The table below holds the maximum atomic spin moment and gap between filled and empty levels of 6 point defects in crystals that contain aluminium, obtained from PBEsol calculations performed in the unnamed code.

| crystal | crystal structure | defect | max. spin moment of an atom (μB) | gap between filled and empty levels (eV) |
|---|---|---|---|---|
| AlN | wurtzite | Ge-doped, cell of 48 atoms | 0.17 | 0.00 |
| Al2O3 | Pbcn | Cd-doped, cell of 40 atoms | 0.17 | 0.00 |
| Mg2Al3GaO8 | Cm | Al vacancy (4-fold site), cell of 55 atoms | 0.40 | 0.00 |
| AlAs | zinc blende | Fe-doped, cell of 54 atoms | 3.27 | 0.08 |
| Sc2AlGaN4 | I-4 | N interstitial, cell of 33 atoms | 0.16 | 0.27 |
| LaAlO3 | R-3c | Er-doped, cell of 40 atoms | 2.81 | 0.70 |

The maximum atomic spin moment and the gap between filled and empty levels show no clear relation in this table. At the extremes of maximum atomic spin moment lie Fe-doped AlAs, with 3.27 μB, and the N interstitial in Sc2AlGaN4, with 0.16 μB.